Crystals that contain niobium and their calculated density and volume per atom

The following table holds calculated values. It gives the density and volume per atom for 8 crystals that contain niobium. The calculations used r2SCAN in the unnamed code. Unlike the other columns, the mean atomic mass does not come from the calculations. It is read off the formula.

```
crystal,density (g/cm³),mean atomic mass (u),volume per atom (Å³)
ScTaNb2Re2 (Imm2),12.1,130.7,17.94
Nb7Mo (I4/mmm),8.8,93.3,17.66
Nb3W5 (R32),14.7,149.7,16.89
TaNb7C2N2 (Pm),8.8,73.6,13.86
Ta2NbVO10 (Pm),5.9,47.6,13.42
HfNb3O8 (Cmmm),6.7,48.8,12.05
ZrTi2NbN4 (P4/mmm),6.6,42.0,10.55
ZrTi2NbB8 (Cmmm),5.5,30.5,9.16
```

ScTaNb2Re2 has the largest volume per atom in the table, at 17.94 Å³. ZrTi2NbB8 has the smallest, at 9.16 Å³. As a rule, a higher mean atomic mass goes with a larger volume per atom in this table. Nb3W5 and ScTaNb2Re2 form an exception. Nb3W5 has the higher mean atomic mass of the two, with 149.7 u against 130.7 u. Its volume per atom, however, is smaller, with 16.89 Å³ against 17.94 Å³.